# Calculated density and mean nearest-neighbour distance of crystals that contain arsenic

The following table gives calculated values for the density and mean nearest-neighbour distance of 10 crystals that contain arsenic. The calculations were carried out in Quantum ESPRESSO 7.5 with LDA. The mean atomic mass is included for comparison. It is fixed by the formula and is not a computed result.

```
crystal,structure,mean atomic mass (u),density (g/cm³),mean nearest-neighbour distance (Å)
Al3AsPN,P3m1,33.5,3.237,2.1434
CaMg2AsN,P4/mmm,35.5,3.616,2.3119
Li4Zn4AsP3,P-43m,38.1,4.214,2.4372
Al6Sb2As3P,Pmm2,55.1,3.840,2.4777
GaAl3As4,R3m,56.3,4.190,2.4366
CaCdAsCl,P-6m2,65.7,4.100,2.6381
NiAs2,C2/c,69.5,6.923,2.2684
MoAs,I4_1md,85.4,9.062,2.5231
TaSiAs,P4/nmm,94.7,10.113,2.5789
In4SbAs3,Pmm2,100.7,5.806,2.6317
```

- Of the crystals in the table, CaCdAsCl has the largest mean nearest-neighbour distance, 2.6381 Å, and Al3AsPN has the smallest, 2.1434 Å.
- There is a general tendency for the mean nearest-neighbour distance to be larger where the mean atomic mass is higher.
- The tendency does not hold for every pair. Compare NiAs2 and Li4Zn4AsP3: NiAs2 has the higher mean atomic mass (69.5 u against 38.1 u), while its mean nearest-neighbour distance is smaller (2.2684 Å against 2.4372 Å).
- MoAs and CaCdAsCl likewise do not follow the pattern. Of the two, MoAs has the higher mean atomic mass (85.4 u, compared with 65.7 u for CaCdAsCl). Its mean nearest-neighbour distance, however, is smaller, with 2.5231 Å for MoAs and 2.6381 Å for CaCdAsCl.

LDA usually gives volumes slightly smaller than measured ones, and so densities that are slightly too high.